For 6 crystals of space group R-3 that contain oxygen, the following table gives the maximum atomic spin moment and band gap as calculated with PBE in GPAW 26.7.0. The atomic positions and cell shapes were relaxed in advance, using PBEsol.

| crystal | max. spin moment of an atom (μB) | band gap (eV) |
|---|---|---|
| TiFeO3 | 3.499 | 0.000 |
| Li2NbOsO6 | 1.272 | 0.000 |
| La2MnFeO6 | 3.540 | 0.000 |
| TiMnO3 | 4.215 | 0.767 |
| Fe2S3O12 | 3.975 | 0.899 |
| TiNiO3 | 1.536 | 0.956 |

Looking down the maximum atomic spin moment column, the largest value belongs to TiMnO3 (4.215 μB) and the smallest to Li2NbOsO6 (1.272 μB). Knowing the maximum atomic spin moment of a crystal here tells you little about its band gap. If we split the table, the 3 crystals that contain iron come to a mean maximum atomic spin moment of 3.671 μB, against 2.341 μB for all others.